Shear modulus and lattice parameter a calculated for crystals of the CsCl type

For 15 crystals of the CsCl type, we calculated the shear modulus and lattice parameter a with SevenNet-l3i5, using SevenNet 0.13.0. The results are collected in the table below.

```
crystal  shear modulus (GPa)  a (Å)
GaRu                   34.27   3.03
ScCd                   17.61   3.55
MnNi                   63.99   2.92
AlRu                   64.59   3.01
AlRh                   48.39   3.01
LuAu                   21.20   3.53
SrHg                   15.26   4.02
PtSn                    1.25   3.38
CuIr                   56.27   2.98
SrCd                   14.38   4.08
SrMg                    9.95   4.19
TiRu                   67.48   3.08
AlIr                   42.03   3.02
CoSn                   25.43   3.16
AlCo                   86.69   2.85
```

The highest shear modulus in the table belongs to AlCo (86.69 GPa), and the lowest to PtSn (1.25 GPa). Crystals with a higher shear modulus tend to have a smaller lattice parameter a, although the trend is not strict.

An example that departs from the trend is TiRu. Its shear modulus of 67.48 GPa lies above the 48.39 GPa of AlRh, yet its lattice parameter a is larger: 3.08 Å against 3.01 Å. One more departure from the trend concerns SrHg and PtSn, where the crystal with the higher shear modulus, SrHg at 15.26 GPa against 1.25 GPa, does not have the expected lattice parameter a: its value of 4.02 Å is larger than the 3.38 Å found for PtSn. The shear modulus falls steadily through the series AlCo 86.69 GPa, AlRh 48.39 GPa, AlIr 42.03 GPa, in which one element moves down its group.